## Results for crystals that contain aluminium: effective electron mass, elastic constant C12, Young's modulus and minimum optical phonon frequency

This table contains 9 crystals that contain aluminium. Their effective electron mass, elastic constant C12, Young's modulus and minimum optical phonon frequency were not taken from experiment but calculated with r2SCAN in the unnamed plane-wave code.

| crystal | electron mass (mₑ) | C12 (GPa) | Young's modulus (GPa) | min. optical phonon at Γ (cm⁻¹) |
|---|---|---|---|---|
| AlGaAg2S4 (I-4) | 0.216 | 60.8 | 56 | 36.00 |
| ScAlAg2O4 (P-3m1) | 0.509 | 84.5 | 125 | 38.92 |
| AlGaCu2O4 (P-3m1) | 0.570 | 88.3 | 201 | 63.19 |
| ZnAl2Se4 (I-4) | 0.215 | 31.0 | 68 | 85.28 |
| YAlInN3 (P3m1) | 0.469 | 150.0 | 242 | 108.42 |
| YAlO3 (R32) | 0.555 | 160.0 | 213 | 124.51 |
| LiAlO2 (P4_12_12) | 0.485 | 74.4 | 139 | 125.62 |
| InAlN2 (P3m1) | 0.172 | 111.3 | 201 | 151.15 |
| NbMnAlCo (F-43m) | 1.004 | 129.1 | 330 | 234.97 |

Among the listed crystals, the Young's modulus of NbMnAlCo is highest and that of AlGaAg2S4 is lowest, with 330 GPa and 56 GPa respectively. The Young's modulus and the elastic constant C12 largely increase together: the higher the elastic constant C12, the higher the Young's modulus in most cases. One deviation is found for YAlO3 and NbMnAlCo. The elastic constant C12 is 160.0 GPa for YAlO3 and 129.1 GPa for NbMnAlCo, while the Young's modulus is 213 GPa and 330 GPa, so the Young's modulus of YAlO3 is lower despite its higher elastic constant C12.